### Computed mean nearest-neighbour distance, electronic permittivity and minimum optical phonon frequency for crystals that contain beryllium

The following table gives the mean nearest-neighbour distance, electronic permittivity and minimum optical phonon frequency of 11 crystals that contain beryllium, as calculated with PBE in Quantum ESPRESSO.

```
crystal   structure  mean nearest-neighbour distance (Å)  electronic relative permittivity  min. optical phonon at Γ (cm⁻¹)
Li2Be2CS       P4mm                                 2.08                             6.991                           168.43
BeSO4           I-4                                 1.51                             2.385                           165.14
BeS        wurtzite                                 2.11                             5.255                           161.38
MgBe2P2       P-3m1                                 2.30                             9.617                           160.07
Be4Se3S       P-43m                                 2.18                             5.834                           143.35
BeSe       wurtzite                                 2.24                             6.005                            98.04
BeF2         P3_121                                 1.56                             1.774                            79.14
ZnBeCdS3       P3m1                                 2.26                             5.849                            48.66
BeSe       P4_2/mnm                                 2.22                             5.755                            44.01
LiBeSb     P6_3/mmc                                 2.62                            14.666                           −80.29
LiBeBi     P6_3/mmc                                 2.69                            17.748                          −145.08
```

The minimum optical phonon frequency was highest for Li2Be2CS, at 168.43 cm⁻¹, and lowest for LiBeBi, at −145.08 cm⁻¹. On the whole, the mean nearest-neighbour distance decreased as the minimum optical phonon frequency increased, so that crystals with a higher minimum optical phonon frequency mostly had a smaller mean nearest-neighbour distance. This did not hold for MgBe2P2 and BeF2. The minimum optical phonon frequency of MgBe2P2, 160.07 cm⁻¹, exceeded that of BeF2, 79.14 cm⁻¹, but the mean nearest-neighbour distance of MgBe2P2 was larger, at 2.30 Å against 1.56 Å. The 3 crystals that contain lithium had a mean minimum optical phonon frequency of −18.98 cm⁻¹, against 112.47 cm⁻¹ for the others. As was conventional, the table reported imaginary phonon frequencies as negative values. A structure with such a frequency was not stable in the form in which it was computed.